Here are calculated values for 6 crystals that contain germanium, covering density, density of states near the Fermi level, mean nearest-neighbour distance and formation energy, obtained with r2SCAN using VASP.

```json
[
  {"crystal": "Sc2Al4FeGe2", "structure": "I4/mmm", "density (g/cm³)": 4.346, "DOS within 0.2 eV of the Fermi level (states/eV per atom)": 0.411, "mean nearest-neighbour distance (Å)": 2.5601, "formation energy (eV/atom)": -0.537},
  {"crystal": "Si3Ge5C2", "structure": "Cm", "density (g/cm³)": 4.601, "DOS within 0.2 eV of the Fermi level (states/eV per atom)": 0.059, "mean nearest-neighbour distance (Å)": 2.0776, "formation energy (eV/atom)": 0.347},
  {"crystal": "Si3Ge2PbC2", "structure": "Amm2", "density (g/cm³)": 5.576, "DOS within 0.2 eV of the Fermi level (states/eV per atom)": 0.225, "mean nearest-neighbour distance (Å)": 2.0947, "formation energy (eV/atom)": 0.501},
  {"crystal": "TiTaSiGe", "structure": "Pmmm", "density (g/cm³)": 8.702, "DOS within 0.2 eV of the Fermi level (states/eV per atom)": 0.431, "mean nearest-neighbour distance (Å)": 2.5882, "formation energy (eV/atom)": -0.333},
  {"crystal": "Nb3Ir3Si2GeSn", "structure": "Pm", "density (g/cm³)": 10.557, "DOS within 0.2 eV of the Fermi level (states/eV per atom)": 0.575, "mean nearest-neighbour distance (Å)": 2.4952, "formation energy (eV/atom)": -0.398},
  {"crystal": "Ta2SiGe3", "structure": "C2", "density (g/cm³)": 10.627, "DOS within 0.2 eV of the Fermi level (states/eV per atom)": 0.269, "mean nearest-neighbour distance (Å)": 2.5844, "formation energy (eV/atom)": -0.197}
]
```

On the whole, a higher formation energy goes along with a lower density of states near the Fermi level in this set. One pair that goes against the trend is Si3Ge2PbC2 and Si3Ge5C2. The formation energy is 0.501 eV/atom for Si3Ge2PbC2 and 0.347 eV/atom for Si3Ge5C2, while the density of states near the Fermi level is 0.225 states/eV per atom and 0.059 states/eV per atom, so the density of states near the Fermi level of Si3Ge2PbC2 is higher despite its higher formation energy. Looking at the formation energy, the extremes are Si3Ge2PbC2 at 0.501 eV/atom and Sc2Al4FeGe2 at -0.537 eV/atom.